Minimum optical phonon frequency, bulk modulus and estimated Vickers hardness for a set of crystals that contain indium

For 16 crystals that contain indium, the minimum optical phonon frequency, bulk modulus and estimated Vickers hardness were calculated with SevenNet-l3i5, using SevenNet 0.13.0. The values are collected below.

\begin{tabular}{lrrrr}
\hline
crystal & structure & min. optical phonon at Γ (cm⁻¹) & bulk modulus (GPa) & estimated Vickers hardness (GPa) \\
\hline
AlGa3In2Sb6 & P3m1 & 21.1 & 32 & 2.3 \\
Ga2In3Sb5 & C2 & 44.0 & 34 & 2.2 \\
InSb & wurtzite & 25.5 & 36 & 1.7 \\
In2SbAs & P-4m2 & 39.5 & 41 & 2.4 \\
Ga2In3Sb3As2 & Cm & 36.5 & 42 & 2.6 \\
In3SbAs2 & P3m1 & 31.9 & 43 & 2.6 \\
In4SbP3 & Amm2 & 42.6 & 46 & 3.8 \\
In5As4P & R3m & 32.5 & 50 & 3.5 \\
In3As2P & Imm2 & 56.8 & 50 & 3.7 \\
GaInAs2 & P-4m2 & 68.5 & 53 & 3.9 \\
Ga4InAs5 & Imm2 & 54.9 & 57 & 4.3 \\
Al5InSb2As4 & Pmm2 & 38.6 & 57 & 3.7 \\
AlIn5As4N2 & Pmm2 & 34.8 & 58 & 3.2 \\
AlIn4P5 & R3m & 46.5 & 63 & 5.6 \\
GaIn3N4 & P-43m & 116.9 & 138 & 8.5 \\
Ga3In2N5 & C2 & 128.6 & 152 & 10.5 \\
\hline
\end{tabular}

On the whole, the bulk modulus rises with the estimated Vickers hardness: where the estimated Vickers hardness is higher, the bulk modulus tends to be higher too. In4SbP3 and AlIn5As4N2 go the other way. Although the estimated Vickers hardness of In4SbP3 is higher (3.8 GPa versus 3.2 GPa), its bulk modulus of 46 GPa is lower than the 58 GPa found for AlIn5As4N2. The same holds for AlGa3In2Sb6 against InSb. With 2.3 GPa, the estimated Vickers hardness of AlGa3In2Sb6 is higher than that of InSb (1.7 GPa), and still the bulk modulus of AlGa3In2Sb6, 32 GPa, is lower than that of InSb, 36 GPa.